For 14 crystals that contain phosphorus, the table gives the band gaps as calculated with r2SCAN0. The calculations were run in VASP 6.6.1. The calculations start from structures that were relaxed earlier with PBEsol. The mean atomic mass follows from the formula of each crystal, so it is known before any calculation is run.

\begin{tabular}{lrr}
\hline
crystal & mean atomic mass (u) & band gap (eV) \\
\hline
AlPO4 (I-4) & 20.33 & 8.7 \\
Al2AsPO8 (I-4) & 23.99 & 7.8 \\
AlP (wurtzite) & 28.98 & 3.6 \\
AlInP2 (P-4m2) & 50.94 & 3.1 \\
Ga6AsP5 (Cm) & 54.01 & 3.1 \\
Ga3AsP2 (P3m1) & 57.67 & 3.0 \\
Al3AsP2 (P3m1) & 36.30 & 2.9 \\
AlInAsP (Pmm2) & 61.92 & 2.5 \\
Ga3In3AsP5 (Cm) & 65.29 & 2.4 \\
InP (zinc blende) & 72.90 & 2.4 \\
Al6Sb2AsP3 (Pm) & 47.77 & 2.2 \\
Rb2Ti2Au2PN3 (Fmm2) & 73.36 & 2.0 \\
Rb2Ti2Ag2PN3 (Fmm2) & 55.54 & 1.9 \\
KPb2PCl2 (P-6m2) & 92.56 & 1.4 \\
\hline
\end{tabular}

Looking at the band gap column, AlPO4 comes out on top with 8.7 eV and KPb2PCl2 at the bottom with 1.4 eV. As a general tendency, the band gap and the mean atomic mass move in opposite directions: crystals whose band gap is larger usually have a lower mean atomic mass. One exception is Ga3AsP2 compared with Al6Sb2AsP3: its band gap is larger, 3.0 eV against 2.2 eV, but its mean atomic mass of 57.67 u is higher than the 47.77 u of Al6Sb2AsP3. A further exception concerns InP and Rb2Ti2Ag2PN3. InP has the larger band gap of the two (2.4 eV against 1.9 eV), yet its mean atomic mass of 72.90 u is higher than the 55.54 u of Rb2Ti2Ag2PN3. If only the 7 crystals that contain aluminium are considered, the mean band gap is 4.4 eV. The remaining crystals give a mean of 2.3 eV.